Listed are 12 crystals that contain barium with their band gap and volume per atom, as calculated with LAK in VASP.

```
crystal            structure  band gap (eV)  volume per atom (Å³)
BaTiAl2O6             P4/mmm            0.7                10.485
BaHfAl2O6             P4/mmm            2.6                10.602
BaZrAl2O6             P4/mmm            2.1                10.700
Ba2NiMoO6              Fm-3m            2.3                13.504
Ba2HfTiO6             P4/mmm            2.3                13.978
BaTaO3      cubic perovskite            0.0                14.214
Ba2TaInO6              Fm-3m            4.9                14.728
BaSrHfPbO6             F-43m            2.8                15.123
Ba2LaRuO6                P-1            1.3                16.176
BaSrPt10              P6/mmm            0.0                19.988
BaRu2P2               I4/mmm            0.0                20.651
BaS                rock salt            2.8                33.931
```

The band gap increases at every step down the group: BaTiAl2O6 0.7 eV, BaZrAl2O6 2.1 eV, BaHfAl2O6 2.6 eV. The volume per atom and the band gap show no clear relation in this table.